# Minimum direct gaps of crystals that contain selenium

For 10 crystals that contain selenium we calculated the minimum direct gaps with PW91 in GPAW 26.7.0, and the table collects those values. Just so it's clear, the relaxation of the structures was done earlier, with rev-vdW-DF2. Keep in mind that the mean atomic mass comes from the formula, not from the calculations.

```
crystal    structure  minimum direct gap (eV)  mean atomic mass (u)
ZrHfPtSe6         R3                      0.9                104.29
ZrPtSnSe6         R3                      0.8                 97.65
GeSe             R3m                      0.5                 75.80
PbSe            Cmcm                      0.7                143.09
Ge2SeS        P2_1/m                      1.1                 64.07
Bi2SeO2          R3m                      1.3                105.79
GeSe            Pnma                      0.9                 75.80
MoSe2       P6_3/mmc                      1.4                 84.63
GeSnSeS       Pmc2_1                      0.8                 75.59
ZrTiPtSe6         R3                      0.5                 89.78
```

Knowing the minimum direct gap of a crystal in this table doesn't really tell you much about its mean atomic mass.